This table holds mean nearest-neighbour distance and surface energy of 8 films that contain molybdenum, all worked out by calculation in LAMMPS with EAM.

```
crystal       crystal structure    film  mean nearest-neighbour distance (Å)  surface energy (J/m²)
Ta2Mo3(010)                Fmmm   6.9 Å                                 2.74                   2.09
Ta2WMo2(010)               Fmmm   9.1 Å                                 2.74                   2.18
Ti2Mo5(001)                C2/m  13.9 Å                                 2.72                   2.57
Ti2Mo3(100)                C2/m  19.0 Å                                 2.68                   1.69
TaWMo(010)                 Cmmm   6.8 Å                                 2.76                   2.29
W2Mo3(100)                 C2/m  12.8 Å                                 2.70                   2.54
FePt2Mo(110)             P4/mmm   7.7 Å                                 2.64                   2.40
Ta3WMo2(010)               Amm2   8.0 Å                                 2.74                   2.52
```

TaWMo(010) has the largest mean nearest-neighbour distance in the table, at 2.76 Å, and FePt2Mo(110) the smallest, at 2.64 Å. In this set, the surface energy does not follow the mean nearest-neighbour distance in any clear way.